Calculated net spin moment per atom, formation energy and band gap on the k-point mesh for crystals that contain boron

This table holds calculated values of net spin moment per atom, formation energy and band gap on the k-point mesh for 9 crystals that contain boron. The calculations used PBE+U and were run in VASP 6.6.1. Zero stands for any gap under 0.1 eV. The mean atomic mass column is computed from the chemical formula alone.

| crystal | structure | net moment per atom (μB) | formation energy (eV/atom) | mean atomic mass (u) | gap on the k-point mesh (eV) |
|---|---|---|---|---|---|
| Mn2FeB2O6 | Pnnm | 0.000 | −2.35 | 26 | 2.9 |
| BaCrB2O6 | R-3 | 0.200 | −2.75 | 31 | 0.0 |
| EuB2O4 | Pbcn | 1.000 | −3.09 | 34 | 2.0 |
| EuGa2B2O7 | Cmcm | 0.583 | −2.75 | 35 | 1.4 |
| NiSn2B2O6 | P2_1/c | 0.182 | −2.03 | 38 | 2.0 |
| CsNiBO3 | P2_12_12_1 | 0.000 | −2.09 | 42 | 3.6 |
| Eu3NbB7 | Cmcm | 1.894 | −0.07 | 57 | 0.0 |
| Gd4Ni13B4 | Cmmm | 1.345 | −0.35 | 68 | 0.0 |
| Gd2VB2 | Pnma | 2.691 | 0.16 | 77 | 0.0 |

No crystal in the table exceeds the formation energy of Gd2VB2, and none falls below that of EuB2O4. Crystals with a higher formation energy mostly have a higher mean atomic mass as well. Compare Mn2FeB2O6 and EuB2O4: the formation energy is −2.35 eV/atom for Mn2FeB2O6 and −3.09 eV/atom for EuB2O4, while the mean atomic mass is 26 u and 34 u. Against the tendency, the mean atomic mass of Mn2FeB2O6 is lower. Averaged over the 6 crystals that contain oxygen, the formation energy is −2.51 eV/atom. The remaining crystals average −0.09 eV/atom.